With LDA in CP2K, we calculate the net spin moments per atom of 9 crystals that contain tin and list them below. The structures come from an earlier relaxation with r2SCAN. Unlike the other columns, the mean atomic mass is not a calculated result but follows from the formula.

| crystal | structure | net moment per atom (μB) | mean atomic mass (u) |
|---|---|---|---|
| MgMn6Sn6 | P6/mmm | 1.411 | 82.0 |
| MgMn6GeSn5 | P6mm | 1.389 | 78.5 |
| MgMn6Ge3Sn3 | P-6m2 | 1.143 | 71.4 |
| MgMn6Ge5Sn | P-6m2 | 1.019 | 64.3 |
| MnCu2Sn | Cmcm | 0.918 | 75.2 |
| CoNiSn2 | Pmma | 0.204 | 88.8 |
| ZnCuSn2O6 | R3 | 0.100 | 46.2 |
| MnSnO3 | R-3 | 0.000 | 44.3 |
| In2CuSnO6 | P-6m2 | 0.000 | 50.8 |

If we take the 4 crystals that contain magnesium, their net spin moment per atom averages 1.240 μB. The rest average 0.244 μB. Crystals with a higher mean atomic mass mostly have a larger net spin moment per atom as well. Compare CoNiSn2 and MgMn6Ge3Sn3. The mean atomic mass of CoNiSn2 is higher, 88.8 u against 71.4 u, but its net spin moment per atom is smaller: 0.204 μB against 1.143 μB.